Here we have 11 point defects in crystals that contain arsenic, and for each one the outward shift of the neighbours and maximum shift of a host atom were calculated with PET-OMat-S, using UPET 0.3.1.

| crystal | crystal structure | defect | mean outward shift of neighbours (Å) | max. shift of a host atom (Å) |
|---|---|---|---|---|
| AlInAs2 | P-4m2 | In-on-Al antisite, cell of 32 atoms | 0.2 | 0.151 |
| AlGaAsP | Pmm2 | As-on-P antisite, cell of 32 atoms | 0.1 | 0.073 |
| TaNb3AsP3 | Cm | P-on-Nb antisite (site 1 of 3), cell of 24 atoms | 0.0 | 0.121 |
| CeZnAgAs2 | P3m1 | Ce vacancy, cell of 29 atoms | 0.0 | 0.130 |
| AlIn3As4 | Pmm2 | As vacancy (next to 1 Al and 3 In), cell of 31 atoms | -0.1 | 0.526 |
| KNaMg2As2 | P4mm | K vacancy, cell of 23 atoms | -0.1 | 0.274 |
| AlAs | zinc blende | As vacancy, cell of 53 atoms | -0.1 | 0.122 |
| Al3GaAs2P2 | Pmm2 | As vacancy (next to 4 Al), cell of 31 atoms | -0.2 | 0.329 |
| AlGa2Sb2As | P3m1 | Sb vacancy (next to 3 Al and 1 Ga), cell of 23 atoms | -0.2 | 0.844 |
| GaAlAs2 | R3m | Ga vacancy, cell of 27 atoms | -0.2 | 0.170 |
| Ga4SbAs3 | P3m1 | Sb vacancy, cell of 31 atoms | -0.2 | 0.535 |

- If you sort by outward shift of the neighbours, the maximum shifts of a host atom tend to drop as you go, so a larger outward shift of the neighbours mostly goes with a smaller maximum shift of a host atom.
- The tendency does not hold for every pair. The As vacancy in AlIn3As4 has the larger outward shift of the neighbours (-0.1 Å against -0.2 Å for the Ga vacancy in GaAlAs2), yet its maximum shift of a host atom of 0.526 Å is larger than that of the Ga vacancy in GaAlAs2, at 0.170 Å.
- Of all the crystals here, the maximum shift of a host atom is largest for the Sb vacancy in AlGa2Sb2As (0.844 Å) and smallest for the As-on-P antisite in AlGaAsP (0.073 Å).